Band gap, volume per atom and Debye temperature of crystals that contain oxygen

The table contains 10 crystals that contain oxygen together with their band gap, volume per atom and Debye temperature, which were calculated with r2SCAN in the unnamed code. No calculation was needed for the mean atomic mass, as it was obtained from the formula of each crystal.

| crystal | structure | mean atomic mass (u) | band gap (eV) | volume per atom (Å³) | elastic Debye temperature (K) |
|---|---|---|---|---|---|
| NbO2 | rutile | 42 | 0.00 | 11.77 | 615.8 |
| Mg3ZnO4 | P2/m | 25 | 3.68 | 9.40 | 797.7 |
| Zn3CdO4 | P-43m | 47 | 0.74 | 12.80 | 328.8 |
| Cu3AgO2 | R-3m | 55 | 0.92 | 14.11 | 168.9 |
| K3NaS2O8 | P-3m1 | 24 | 6.37 | 14.45 | 397.7 |
| IrRuO4 | I4_1md | 60 | 0.00 | 10.50 | 516.4 |
| Sr3Zr2RuO9 | P-3m1 | 46 | 0.00 | 13.48 | 519.7 |
| BaNb2O6 | P-31m | 47 | 3.86 | 15.62 | 357.6 |
| Ga2GeO5 | C2/c | 37 | 3.35 | 11.03 | 537.6 |
| ScAsO4 | I-4 | 31 | 5.44 | 22.52 | 191.2 |

Crystals with a higher Debye temperature tended to have a smaller volume per atom. An exception to this was NbO2: its Debye temperature (615.8 K) was higher than that of IrRuO4 (516.4 K), but its volume per atom (11.77 Å³) was larger than that of IrRuO4 (10.50 Å³). Mg3ZnO4 came out with the highest Debye temperature, 797.7 K, and Cu3AgO2 with the lowest Debye temperature, 168.9 K.